## Films with (10-11) faces: work function, mean nearest-neighbour distance and surface energy

The table lists the work function, mean nearest-neighbour distance and surface energy of 10 films with (10-11) faces. All values were calculated with PBE in the unnamed code.

| crystal | crystal structure | film | work function (eV) | mean nearest-neighbour distance (Å) | surface energy (J/m²) |
|---|---|---|---|---|---|
| NaHg2(10-11) | P6/mmm | 10.7 Å | 3.328 | 3.0903 | 0.241 |
| Zr(10-11) | hcp | 9.9 Å | 3.835 | 3.0670 | 1.576 |
| Ga3Ge2(10-11) | R-3m | 10.5 Å | 4.088 | 2.6923 | 0.289 |
| Sn4As3(10-11) | R-3m | 10.7 Å | 4.384 | 2.7660 | 0.440 |
| PtAs2(10-11) | P-3m1 | 10.5 Å | 4.601 | 2.4979 | 0.480 |
| Pt3Te4(10-11) | R-3m | 6.9 Å | 4.736 | 2.6222 | 0.580 |
| TiCo6Ge6(10-11) | P6/mmm | 11.4 Å | 4.812 | 2.4017 | 1.499 |
| NiPd(10-11) | R-3m | 9.3 Å | 4.917 | 2.4987 | 1.498 |
| Co6MoSi6(10-11) | P6/mmm | 7.3 Å | 4.948 | 2.3224 | 2.058 |
| Os(10-11) | hcp | 12.5 Å | 5.244 | 2.6371 | 3.501 |

In general, a larger work function goes with a smaller mean nearest-neighbour distance, with some exceptions. Os(10-11) and PtAs2(10-11) go against this tendency. The work function of Os(10-11) is larger (5.244 eV against 4.601 eV), yet its mean nearest-neighbour distance is larger (2.6371 Å against 2.4979 Å).